# Molybdenum interstitials: maximum shift of a host atom and defect formation energy

This entry collects the maximum shift of a host atom and defect formation energy of 8 molybdenum interstitials. All values come from rev-vdW-DF2 calculations run in VASP 6.6.1.

| crystal | crystal structure | defect | max. shift of a host atom (Å) | defect formation energy (eV) |
|---|---|---|---|---|
| TiMoS4 | R3m | Mo interstitial, cell of 25 atoms | 0.2 | 0.074 |
| WMoTe2Se2 | P3m1 | Mo interstitial, cell of 25 atoms | 0.2 | 4.763 |
| Mo2SeS3 | P3m1 | Mo interstitial, cell of 25 atoms | 1.0 | 2.801 |
| WMoSe4 | Pmmn | Mo interstitial, cell of 25 atoms | 1.0 | 3.295 |
| W3MoSe7S | P3m1 | Mo interstitial, cell of 37 atoms | 1.5 | 3.669 |
| WMo3Te8 | Pmm2 | Mo interstitial, cell of 25 atoms | 1.9 | 2.877 |
| WMoTe4 | P-3m1 | Mo interstitial, cell of 37 atoms | 2.1 | 3.033 |
| TaMoTeSe3 | P3m1 | Mo interstitial, cell of 25 atoms | 3.2 | 1.250 |

Across these crystals, knowing the defect formation energy says little about the maximum shift of a host atom. These are neutral defects, and each energy refers to exchanging atoms with the pure elements.